## Films with (100) faces compared by density of states near the Fermi level and work function

Calculations with PBE+D3, run in VASP 6.6.1, provide the density of states near the Fermi level and work function of the 6 films with (100) faces in the table below. We use crystal structures that PBE relaxed beforehand.

```
crystal,crystal structure,film,DOS within 0.2 eV of the Fermi level (states/eV per atom),work function (eV)
Ga3AsN2(100),I-4m2,7.0 Å,0.09,4.024
Ca3Mg2N10(100),–,"9 Å, Mg at the surface",0.59,2.911
Sr2Ca3N10(100),–,"9 Å, Sr at the surface",0.63,2.181
Ba2Ca3N10(100),–,"9 Å, Ba at the surface",0.62,1.610
CaGa3Si(100),I4mm,4.5 Å,0.58,4.189
CaN2(100),–,"9 Å, Ca at the surface",0.60,2.592
```

When we move to crystals whose density of states near the Fermi level is higher, the work function mostly becomes smaller. The tendency does not hold for Sr2Ca3N10(100) and Ba2Ca3N10(100). Although Sr2Ca3N10(100) has a higher density of states near the Fermi level (0.63 states/eV per atom against 0.62 states/eV per atom), its work function is larger than that of Ba2Ca3N10(100) (2.181 eV against 1.610 eV). Compare Ca3Mg2N10(100) and CaGa3Si(100): the density of states near the Fermi level is 0.59 states/eV per atom and 0.58 states/eV per atom, nearly equal, while the work function is 2.911 eV and 4.189 eV. Of all entries, CaGa3Si(100) has the largest work function, at 4.189 eV, and Ba2Ca3N10(100) the smallest work function, at 1.610 eV.